**Formation energy and bulk modulus for a set of crystals of space group P4/mmm**

For 7 crystals of space group P4/mmm, the formation energy and bulk modulus were calculated with PBE+D3(BJ) in GPAW, and the results are collected in the table.

<table>
<tr><th>crystal</th><th>formation energy (eV/atom)</th><th>bulk modulus (GPa)</th></tr>
<tr><td>BiSe3</td><td>0.173</td><td>65</td></tr>
<tr><td>CuSe3</td><td>0.126</td><td>51</td></tr>
<tr><td>AuSe3</td><td>0.081</td><td>64</td></tr>
<tr><td>Tl2BiSb</td><td>0.020</td><td>44</td></tr>
<tr><td>GaCuS2</td><td>−0.440</td><td>103</td></tr>
<tr><td>Li5GaTeN2</td><td>−0.476</td><td>46</td></tr>
<tr><td>LaSnPb2</td><td>−0.553</td><td>56</td></tr>
</table>

The highest formation energy in the table belongs to BiSe3 (0.173 eV/atom), the lowest to LaSnPb2 (−0.553 eV/atom). The bulk modulus does not follow the formation energy in any clear way for these crystals. Of the crystals listed, 3 contain selenium. Their mean formation energy is 0.127 eV/atom, while that of the others is −0.362 eV/atom.